For 8 crystals that contain gallium, formation energy and mean nearest-neighbour distance were calculated with PBE, using VASP 6.6.1. The results are tabulated below.

```
crystal             formation energy (eV/atom)  mean nearest-neighbour distance (Å)
GaIn2Sb3 (C222)                         -0.126                                 2.77
Ga3InSb4 (P-43m)                        -0.140                                 2.73
Ga4In2Sb3As2P (Pm)                      -0.187                                 2.56
AlGaInAs3 (Cm)                          -0.330                                 2.51
Al3Ga3SbP5 (P3m1)                       -0.397                                 2.41
AlGa4N5 (I-4m2)                         -0.646                                 1.95
ScAlGaN3 (Cmcm)                         -0.942                                 2.04
ScGaN2 (Pna2_1)                         -1.022                                 2.00
```

Crystals with a higher formation energy mostly have a larger mean nearest-neighbour distance as well. The tendency does not hold for AlGa4N5 and ScAlGaN3. Despite a higher formation energy (-0.646 eV/atom against -0.942 eV/atom), AlGa4N5 has a smaller mean nearest-neighbour distance, 1.95 Å against 2.04 Å. The largest mean nearest-neighbour distance in the table belongs to GaIn2Sb3 (2.77 Å), the smallest to AlGa4N5 (1.95 Å).